Calculated bulk modulus, mean nearest-neighbour distance, Young's modulus and minimum optical phonon frequency of crystals of space group P2_1/m

For 9 crystals of space group P2_1/m, the bulk modulus, mean nearest-neighbour distance, Young's modulus and minimum optical phonon frequency were calculated with PET-MAD-S 1.6 using UPET 0.3.1. The results are tabulated below.

```json
[
  {"crystal": "In6Se7", "bulk modulus (GPa)": 39.2, "mean nearest-neighbour distance (Å)": 2.72, "Young's modulus (GPa)": 49, "min. optical phonon at Γ (cm⁻¹)": 22.0},
  {"crystal": "CaPbF4", "bulk modulus (GPa)": 52.7, "mean nearest-neighbour distance (Å)": 2.34, "Young's modulus (GPa)": 58, "min. optical phonon at Γ (cm⁻¹)": 56.8},
  {"crystal": "Al2CuAu", "bulk modulus (GPa)": 101.0, "mean nearest-neighbour distance (Å)": 2.50, "Young's modulus (GPa)": 107, "min. optical phonon at Γ (cm⁻¹)": 60.5},
  {"crystal": "NbMoTe3", "bulk modulus (GPa)": 59.3, "mean nearest-neighbour distance (Å)": 2.73, "Young's modulus (GPa)": 82, "min. optical phonon at Γ (cm⁻¹)": 65.2},
  {"crystal": "TiIrSi2", "bulk modulus (GPa)": 170.5, "mean nearest-neighbour distance (Å)": 2.43, "Young's modulus (GPa)": 186, "min. optical phonon at Γ (cm⁻¹)": 90.1},
  {"crystal": "ZrTaSi2", "bulk modulus (GPa)": 165.9, "mean nearest-neighbour distance (Å)": 2.53, "Young's modulus (GPa)": 256, "min. optical phonon at Γ (cm⁻¹)": 110.5},
  {"crystal": "ZrTiSiGe", "bulk modulus (GPa)": 126.2, "mean nearest-neighbour distance (Å)": 2.57, "Young's modulus (GPa)": 188, "min. optical phonon at Γ (cm⁻¹)": 116.9},
  {"crystal": "ZrTi3Si4", "bulk modulus (GPa)": 134.7, "mean nearest-neighbour distance (Å)": 2.50, "Young's modulus (GPa)": 226, "min. optical phonon at Γ (cm⁻¹)": 127.6},
  {"crystal": "TiNbSi4", "bulk modulus (GPa)": 141.6, "mean nearest-neighbour distance (Å)": 2.49, "Young's modulus (GPa)": 230, "min. optical phonon at Γ (cm⁻¹)": 148.5}
]
```

Where the minimum optical phonon frequency was higher, the Young's modulus was usually higher too. ZrTi3Si4 (minimum optical phonon frequency 127.6 cm⁻¹, Young's modulus 226 GPa) and ZrTaSi2 (minimum optical phonon frequency 110.5 cm⁻¹, Young's modulus 256 GPa) did not fit: the crystal with the higher minimum optical phonon frequency had the lower Young's modulus.